# Mean nearest-neighbour distance, net spin moment per atom and layer spacing across sheets that contain titanium

For 8 sheets that contain titanium, I give the mean nearest-neighbour distance, net spin moment per atom and layer spacing below. These are calculated values, obtained with PBE+D3(BJ) as implemented in the unnamed code.

| crystal | mean nearest-neighbour distance (Å) | net moment per atom (μB) | layer spacing (Å) |
|---|---|---|---|
| NaTiWO4 | 2.0697 | 0.095 | 10.524 |
| MgTiP2S6 | 2.1580 | 0.179 | 6.293 |
| TiVSnS6 | 2.4013 | 0.095 | 5.565 |
| TiCl3 | 2.4126 | 0.250 | 5.896 |
| Ti2Br3Cl3 | 2.4763 | 0.250 | 6.049 |
| TiBr3 | 2.5706 | 0.250 | 6.214 |
| TiVTe4 | 2.7104 | 0.201 | 6.448 |
| TiCrI6 | 2.7405 | 0.500 | 6.540 |

Where the net spin moment per atom is larger, the mean nearest-neighbour distance is usually larger too. I note an exception in TiCl3 and TiVTe4. The net spin moment per atom is 0.250 μB for TiCl3 and 0.201 μB for TiVTe4, and the mean nearest-neighbour distance is 2.4126 Å and 2.7104 Å, so the mean nearest-neighbour distance of TiCl3 is smaller.